**Computed values: band gap, ionisation energy and electron affinity of films that contain gallium**

This table holds calculated band gap, ionisation energy and electron affinity for 18 films that contain gallium. The method was PBE, run in GPAW. Structural relaxation was done first, with PBEsol, not with the method used for the values here.

<table>
<tr><th>crystal</th><th>crystal structure</th><th>film</th><th>band gap (eV)</th><th>ionisation energy (eV)</th><th>electron affinity (eV)</th></tr>
<tr><td>Ga5As2P3(110)</td><td>–</td><td>10 Å, As at the surface</td><td>0.856</td><td>4.94</td><td>4.1</td></tr>
<tr><td>Al3GaO6(11-20)</td><td>R-3</td><td>7.3 Å</td><td>3.076</td><td>7.28</td><td>4.2</td></tr>
<tr><td>Al3GaP4(010)</td><td>Cm</td><td>3.9 Å</td><td>2.155</td><td>5.94</td><td>3.8</td></tr>
<tr><td>Al2GaP3(010)</td><td>Imm2</td><td>17.4 Å</td><td>1.162</td><td>5.46</td><td>4.3</td></tr>
<tr><td>GaP(110)</td><td>zinc blende</td><td>17.3 Å</td><td>1.110</td><td>5.26</td><td>4.2</td></tr>
<tr><td>GaInSbN(11-20)</td><td>P3m1</td><td>3.9 Å</td><td>1.511</td><td>4.75</td><td>3.2</td></tr>
<tr><td>GaN(001)</td><td>rock salt</td><td>8.4 Å</td><td>0.413</td><td>4.67</td><td>4.3</td></tr>
<tr><td>Ga3SbAs2(10-10)</td><td>–</td><td>10 Å, Sb at the surface</td><td>0.285</td><td>3.98</td><td>3.7</td></tr>
<tr><td>GaInN2(11-20)</td><td>–</td><td>8 Å, In at the surface</td><td>0.803</td><td>5.40</td><td>4.6</td></tr>
<tr><td>Ga2BN3(10-10)</td><td>–</td><td>8 Å, B at the surface</td><td>2.143</td><td>5.99</td><td>3.8</td></tr>
<tr><td>Ga2O3(10-11)</td><td>R-3c</td><td>8.3 Å</td><td>2.035</td><td>7.35</td><td>5.3</td></tr>
<tr><td>Ga2InSb2As(11-20)</td><td>P3m1</td><td>8.6 Å</td><td>0.762</td><td>4.50</td><td>3.7</td></tr>
<tr><td>YGaO3(001)</td><td>C2/m</td><td>18.1 Å</td><td>1.731</td><td>6.64</td><td>4.9</td></tr>
<tr><td>GaIn2N3(11-20)</td><td>P3m1</td><td>5.1 Å</td><td>0.596</td><td>5.09</td><td>4.5</td></tr>
<tr><td>GaInAs2(11-20)</td><td>P3m1</td><td>4.1 Å</td><td>1.724</td><td>5.39</td><td>3.7</td></tr>
<tr><td>AlGaSbAs(11-20)</td><td>P3m1</td><td>6.2 Å</td><td>0.414</td><td>5.03</td><td>4.6</td></tr>
<tr><td>AlGa2Sb3(010)</td><td>Imm2</td><td>19.5 Å</td><td>0.567</td><td>4.43</td><td>3.9</td></tr>
<tr><td>Al2GaInS6(010)</td><td>Cm</td><td>5.5 Å</td><td>1.842</td><td>5.84</td><td>4.0</td></tr>
</table>

Of all the crystals here, Al3GaO6(11-20) has the largest band gap: 3.076 eV. At the other end sits Ga3SbAs2(10-10), with 0.285 eV. On the whole, a crystal with a larger band gap also has a higher ionisation energy. This is a tendency, not a law.

GaInSbN(11-20) and GaInN2(11-20) break the pattern. With 1.511 eV against 0.803 eV, GaInSbN(11-20) has the larger band gap. Its ionisation energy of 4.75 eV is lower than the 5.40 eV of GaInN2(11-20). Take the averages. The 3 crystals that contain oxygen come to 2.281 eV in band gap, and the rest to 1.090 eV.